The table below lists elastic constant C11, estimated Vickers hardness, mean nearest-neighbour distance and elastic constant C12 for 13 crystals that contain gallium, all calculated with GFN1-xTB in tblite.

| crystal | structure | C11 (GPa) | estimated Vickers hardness (GPa) | mean nearest-neighbour distance (Å) | C12 (GPa) |
|---|---|---|---|---|---|
| Ga2InBAs4 | P3m1 | 101.5 | 4.0 | 2.328 | 58.2 |
| AlGa4As4N | R3m | 106.3 | 4.2 | 2.335 | 49.3 |
| Ga5In3P8 | P3m1 | 116.5 | 5.1 | 2.460 | 48.3 |
| GaAlAs2 | P3m1 | 104.6 | 4.5 | 2.440 | 46.4 |
| Al2Ga4As5P | P3m1 | 108.3 | 4.5 | 2.447 | 45.9 |
| Al2GaAs3 | P3m1 | 107.9 | 4.3 | 2.429 | 44.8 |
| AlGa2P3 | P3m1 | 126.4 | 5.7 | 2.420 | 44.6 |
| Al3Ga2As5 | R3m | 107.6 | 4.3 | 2.438 | 44.0 |
| Ga7As2P5 | R3m | 118.4 | 5.3 | 2.447 | 43.9 |
| Ga4InAs4P | I-4 | 95.1 | 4.4 | 2.464 | 42.5 |
| Ga4InAs5 | I-4 | 90.4 | 4.1 | 2.486 | 41.6 |
| Ga7As3P4 | R3m | 116.2 | 5.3 | 2.450 | 40.9 |
| Ga3AlAs4 | P3m1 | 99.0 | 4.3 | 2.467 | 39.4 |

The elastic constant C12 ranges from 39.4 GPa for Ga3AlAs4 to 58.2 GPa for Ga2InBAs4. Crystals with a larger mean nearest-neighbour distance tend to have a lower elastic constant C12. Against the trend, Ga5In3P8 combines a larger mean nearest-neighbour distance than Al3Ga2As5 (2.460 Å versus 2.438 Å) with a higher elastic constant C12 (48.3 GPa versus 44.0 GPa). Another exception is formed by GaAlAs2 and AlGa2P3, since GaAlAs2 combines the larger mean nearest-neighbour distance (2.440 Å, versus 2.420 Å for AlGa2P3) with an elastic constant C12 that is higher (46.4 GPa, versus 44.6 GPa).